Calculated here with r2SCAN in GPAW 26.7.0: lattice parameter a and density of 6 crystals of space group P-6m2 that contain hydrogen, one row per crystal. The mean atomic mass follows from the formula alone and is not an output of the runs.

```
crystal  a (Å)  mean atomic mass (u)  density (g/cm³)
Zn2PH    3.983                    41              4.2
SrScGeH  4.609                    52              4.1
BaScGeH  4.718                    64              4.6
Cs3HBr2  4.810                    93              3.5
KCdHCO3  5.278                    30              3.8
KMgScH6  5.790                    13              2.1
```

There is a general tendency for a larger lattice parameter a to come with a lower density. Not every pair follows the tendency. The lattice parameter a of BaScGeH is larger than that of Zn2PH (4.718 Å versus 3.983 Å), while its density of 4.6 g/cm³ is higher than the 4.2 g/cm³ of Zn2PH.

Whether every crystal listed here can actually be made is not settled by calculations like these, and some are known only on paper.